## Summary of surface energy and mean nearest-neighbour distance across films with (11-20) faces

The table below gives the surface energy and mean nearest-neighbour distance of 15 films with (11-20) faces, all calculated with PET-OMat-S in UPET.

| crystal | crystal structure | film | surface energy (J/m²) | mean nearest-neighbour distance (Å) |
|---|---|---|---|---|
| La2ScFeO6(11-20) | P-6m2 | 3.8 Å | 0.70 | 2.034 |
| ScGaN2(11-20) | P3m1 | 5.1 Å | 1.43 | 1.955 |
| TaWMoP3(11-20) | P3m1 | 6.5 Å | 2.25 | 2.429 |
| Sc2AlInN4(11-20) | R-3m | 6.3 Å | 1.89 | 2.036 |
| AlInO3(11-20) | R3c | 7.7 Å | 1.16 | 1.913 |
| MgCd4Se5(11-20) | R3m | 8.7 Å | 0.29 | 2.608 |
| GaInBiAs(11-20) | R3m | 8.8 Å | 0.35 | 2.605 |
| HfTiSbP(11-20) | P6_3mc | 3.7 Å | 1.03 | 2.527 |
| GaAlN2(11-20) | P3m1 | 4.8 Å | 2.02 | 1.853 |
| AuGe2SbTe5(11-20) | P3m1 | 4.3 Å | 0.10 | 2.721 |
| Zn5Se4S(11-20) | R3m | 8.0 Å | 0.30 | 2.393 |
| K4HgP2(11-20) | R-3m | 11.2 Å | 0.25 | 2.872 |
| FeCo2(11-20) | P-6m2 | 4.9 Å | 2.42 | 2.333 |
| Al6NiRu(11-20) | P-6m2 | 8.4 Å | 1.22 | 2.470 |
| NaCrS2(11-20) | R-3m | 5.3 Å | 0.73 | 2.430 |

The mean nearest-neighbour distance is largest for K4HgP2(11-20), at 2.872 Å, and smallest for GaAlN2(11-20), at 1.853 Å. In most cases a larger mean nearest-neighbour distance goes with a lower surface energy, although there are exceptions.

There are exceptions, such as TaWMoP3(11-20) compared with AlInO3(11-20). The mean nearest-neighbour distance is larger for TaWMoP3(11-20), at 2.429 Å rather than 1.913 Å, and yet the surface energy is higher, at 2.25 J/m² rather than 1.16 J/m². TaWMoP3(11-20) and Zn5Se4S(11-20) have almost the same mean nearest-neighbour distance (2.429 Å and 2.393 Å), but their surface energy differs clearly (2.25 J/m² against 0.30 J/m²).